Computed maximum gap near the Fermi level and maximum atomic spin moment for point defects in crystals that contain sodium

Values for maximum gap near the Fermi level and maximum atomic spin moment of 9 point defects in crystals that contain sodium come from HSE06@PBE calculations run in GPAW 26.7.0. Geometries come from an earlier relaxation with PBE.

```
crystal    crystal structure                                                                defect  max. gap near the Fermi level (eV)  max. spin moment of an atom (μB)
Cs2Na2TeS               P4mm                                            Sb-doped, cell of 24 atoms                               1.175                               0.2
NaAgN2O4                  Cm                                                               12.5% C                               2.335                               0.2
NaGaSi2O6               C2/c                                                              12.5% Sb                               2.821                               0.2
NaBiF4                  R-3m                                             O-doped, cell of 24 atoms                               2.976                               0.3
NaLiC2                  Imm2                                            Be-doped, cell of 32 atoms                               3.161                               0.1
Na2HCl                  C2/m  S-doped, +0.5% biaxial strain in the (10-10) plane, cell of 36 atoms                               3.345                               0.4
Na2TaNbO6                 R3                                     Ta interstitial, cell of 41 atoms                               3.393                               0.5
NaYF4                   R-3m                                                               6.25% O                               4.859                               0.5
NaLiNb2O6                 R3                                     Li interstitial, cell of 41 atoms                               4.945                               0.4
```

At 4.945 eV, the maximum gap near the Fermi level of the Li interstitial in NaLiNb2O6 is the largest here. The maximum gap near the Fermi level of Sb-doped Cs2Na2TeS, 1.175 eV, is the smallest. A larger maximum gap near the Fermi level usually goes with a larger maximum atomic spin moment.

An exception: Be-doped NaLiC2 has a larger maximum gap near the Fermi level than Sb-doped Cs2Na2TeS (3.161 eV, 1.175 eV), and still its maximum atomic spin moment is smaller (0.1 μB, 0.2 μB). The Ta interstitial in Na2TaNbO6 and the Li interstitial in NaLiNb2O6 go against the trend too. The maximum gap near the Fermi level is larger for the Li interstitial in NaLiNb2O6 (4.945 eV against 3.393 eV), but the maximum atomic spin moment of the Li interstitial in NaLiNb2O6 is smaller (0.4 μB against 0.5 μB).